# Maximum shift of a host atom and density of states near the Fermi level of point defects in crystals that contain tantalum

The following table contains calculated values of maximum shift of a host atom and density of states near the Fermi level for 11 point defects in crystals that contain tantalum. The calculations were carried out in VASP 6.6.1 with PBE.

```
crystal,crystal structure,defect,max. shift of a host atom (Å),DOS within 0.4 eV of the Fermi level (states/eV per atom)
ZrTa2C3,Immm,"C vacancy (site 2 of 2), cell of 29 atoms",0.12,0.30
ZrTa5C6,P-3m1,"Ta vacancy (site 2 of 3), cell of 35 atoms",0.09,0.27
Ta3Al5,P4/mmm,"Ta vacancy (site 1 of 3), cell of 31 atoms",0.08,0.53
HfTaN2,P-6m2,"Hf-on-Ta antisite, cell of 36 atoms",0.04,0.34
ZrTaB2,R-3m,"Ta interstitial, cell of 29 atoms",1.75,0.31
Ta3CN2,P-6m2,"C vacancy, cell of 23 atoms",0.03,0.30
Ta,bcc,"O interstitial, cell of 33 atoms",0.37,1.14
HfTa2C3,P-3m1,"Hf vacancy, cell of 23 atoms",0.09,0.26
TaMoN2,P-3m1,"Ta-on-Mo antisite, cell of 36 atoms",0.03,0.38
TaNbVN3,P3m1,"N vacancy (next to 3 Nb and 3 V), cell of 23 atoms",0.07,0.37
Ta2N,P-31m,"N vacancy (site 1 of 2), cell of 26 atoms",0.02,0.48
```

The highest density of states near the Fermi level in the table is found for the O interstitial in Ta (1.14 states/eV per atom), and the lowest density of states near the Fermi level for the Hf vacancy in HfTa2C3 (0.26 states/eV per atom). The density of states near the Fermi level does not follow the maximum shift of a host atom in any clear way for the crystals listed here. When the mean density of states near the Fermi level is taken separately, 0.28 states/eV per atom is obtained for the 4 crystals that contain carbon and 0.51 states/eV per atom for the others.